### Calculated surface energy and density of states near the Fermi level of films with (110) faces

Each row of the table belongs to one of 15 films with (110) faces and gives surface energy and density of states near the Fermi level, calculated with r2SCAN in VASP 6.6.1.

| crystal | crystal structure | film | surface energy (J/m²) | DOS within 0.2 eV of the Fermi level (states/eV per atom) |
|---|---|---|---|---|
| PaSO(110) | half-Heusler | 8.4 Å | -0.744 | 1.7 |
| Cs2WCl6(110) | Fm-3m | 7.2 Å | 0.131 | 1.6 |
| MgSc(110) | CsCl type | 12.6 Å | 1.176 | 1.3 |
| Ta5RuW4(110) | P4/mmm | 4.5 Å | 3.030 | 1.2 |
| YAg(110) | CsCl type | 7.6 Å | 1.095 | 0.9 |
| Ti5Ru4W(110) | P4/mmm | 8.6 Å | 2.818 | 0.8 |
| TiSi2(110) | Fddd | 8.2 Å | 2.299 | 0.5 |
| InNi(110) | CsCl type | 13.2 Å | 1.008 | 0.5 |
| NbAlRu2(110) | Heusler | 8.7 Å | 2.794 | 0.5 |
| TaNb2CN2(110) | I4mm | 4.4 Å | 1.322 | 0.5 |
| PtSn4(110) | Ccce | 5.6 Å | 0.530 | 0.4 |
| ZnCdPt2(110) | P4/mmm | 4.1 Å | 1.488 | 0.3 |
| ZnCuAgPt(110) | Pmm2 | 8.9 Å | 1.154 | 0.3 |
| NiPdSi2(110) | Pmm2 | 11.4 Å | 0.837 | 0.2 |
| Hf2TiC3(110) | I4/mmm | 6.8 Å | 1.811 | 0.2 |

No clear link between the density of states near the Fermi level and the surface energy can be seen here. For the 3 crystals that contain tungsten, the mean density of states near the Fermi level comes to 1.2 states/eV per atom. The other crystals give a mean of 0.6 states/eV per atom.